This entry lists 13 films with (110) faces together with their ionisation energy, minimum direct gap and mean nearest-neighbour distance, which I obtained from LDA calculations in CP2K 2026.2.

```
crystal       crystal structure                    film  ionisation energy (eV)  minimum direct gap (eV)  mean nearest-neighbour distance (Å)
YPO4(110)              I4_1/amd                   4.9 Å                     7.7                    4.413                                1.657
MgZnO2(110)                   –  8 Å, Zn at the surface                     4.8                    2.663                                2.096
GaP(110)            zinc blende                   3.9 Å                     5.7                    2.019                                2.268
LaSO(110)                  Cmce                   8.1 Å                     3.7                    1.966                                2.191
BAs(110)            zinc blende                  22.0 Å                     5.2                    1.462                                2.034
CdSe(110)           zinc blende                   6.5 Å                     5.7                    1.446                                2.577
BP(110)             zinc blende                  12.8 Å                     5.7                    1.374                                1.919
ZnO(110)            zinc blende                   6.4 Å                     6.3                    1.373                                1.885
PbS(110)              rock salt                   8.3 Å                     4.7                    1.136                                2.683
PbSnS2(110)              P4/mmm                  11.8 Å                     4.5                    0.915                                2.600
SnSe(110)             rock salt                   8.4 Å                     4.7                    0.636                                2.741
GaSb(110)           zinc blende                  17.3 Å                     4.6                    0.605                                2.614
In2SbAs(110)              I-42d                  11.2 Å                     4.8                    0.602                                2.657
```

On the whole, the mean nearest-neighbour distance is smaller where the minimum direct gap is larger. An exception I find is GaP(110), whose minimum direct gap (2.019 eV) is larger than that of ZnO(110) (1.373 eV) while its mean nearest-neighbour distance (2.268 Å) is larger than that of ZnO(110) (1.885 Å). LaSO(110) and BP(110) are another exception: LaSO(110) has the larger minimum direct gap (1.966 eV against 1.374 eV), yet its mean nearest-neighbour distance is larger (2.191 Å against 1.919 Å). The largest minimum direct gap here belongs to YPO4(110), at 4.413 eV. At the other end is In2SbAs(110), with 0.602 eV. BAs(110) and CdSe(110) are almost equal in minimum direct gap, at 1.462 eV and 1.446 eV. Their mean nearest-neighbour distances, 2.034 Å and 2.577 Å, are not.